**Survey of maximum zone-centre phonon frequency without LO shift and volume per atom across crystals that contain aluminium**

This section reports calculated maximum zone-centre phonon frequency without LO shift and volume per atom for 10 crystals that contain aluminium. All values come from PBEsol calculations carried out in Quantum ESPRESSO 7.5.

| crystal | structure | max. phonon at Γ, no LO shift (cm⁻¹) | volume per atom (Å³) |
|---|---|---|---|
| Al2BiAs | R3m | 342.8 | 27.1 |
| Al2CuAg | P2/m | 343.9 | 14.7 |
| Al2CuAsSe2 | I-4m2 | 396.9 | 21.8 |
| AlBAs2 | P3m1 | 623.4 | 18.1 |
| AlGaIn2O4 | P-3m1 | 700.5 | 12.2 |
| Al3InO6 | R3 | 702.5 | 9.5 |
| YAlN2 | P3m1 | 706.5 | 14.0 |
| Al2CO | I-42d | 806.7 | 11.2 |
| AlAsO4 | I-4 | 937.5 | 16.5 |
| Li3AlH6 | R-3 | 1606.1 | 8.6 |

Crystals with a higher maximum zone-centre phonon frequency without LO shift tend, on the whole, to have a smaller volume per atom. AlAsO4 and AlGaIn2O4 illustrate an exception: the maximum zone-centre phonon frequency without LO shift of AlAsO4 (937.5 cm⁻¹) is higher than that of AlGaIn2O4 (700.5 cm⁻¹), but the volume per atom of AlAsO4 (16.5 Å³) is larger than that of AlGaIn2O4 (12.2 Å³). The comparison of AlBAs2 with Al2CuAg gives a further counter-example. The maximum zone-centre phonon frequency without LO shift of AlBAs2 is higher (623.4 cm⁻¹ versus 343.9 cm⁻¹), yet its volume per atom is larger, at 18.1 Å³ as opposed to 14.7 Å³. At 27.1 Å³, the volume per atom of Al2BiAs exceeds that of every other entry, and at 8.6 Å³, the volume per atom of Li3AlH6 is below all the rest.